Point defects in crystals that contain platinum compared by distance to the site's neighbours and change in volume per atom

For 9 point defects in crystals that contain platinum, the distance to the site's neighbours and change in volume per atom were computed at the PET-OMat-S level with UPET 0.3.1. The table gives the results.

| crystal | crystal structure | defect | mean distance to neighbours (Å) | change in volume (%) |
|---|---|---|---|---|
| TiPtGe | half-Heusler | La-doped, cell of 24 atoms | 2.795 | 4.8 |
| HfPtSi | Pnma | 25% Au | 2.563 | 1.5 |
| Cu6PtAs | Fm-3m | Cd-doped, cell of 32 atoms | 2.689 | 1.3 |
| FeNi2Pt | Cmmm | 6.25% Pd | 2.658 | 1.3 |
| Zr2TiPtSi4 | Pm | 6.25% As, −2% biaxial strain in the (001) plane | 2.799 | 1.2 |
| PdPt3Si3Ge | Pm | 16.7% Ga | 2.704 | 0.9 |
| TiPt3 | P6_3/mmc | 8.33% Au | 2.812 | 0.9 |
| FeCo3Ni3Pt | P4mm | 8.33% Cu, −1.5% biaxial strain in the (001) plane | 2.524 | 0.1 |
| FeNiPt2 | P4/mmm | 25% Cu | 2.693 | -0.7 |

In these data, the change in volume per atom does not follow the distance to the site's neighbours in any clear way.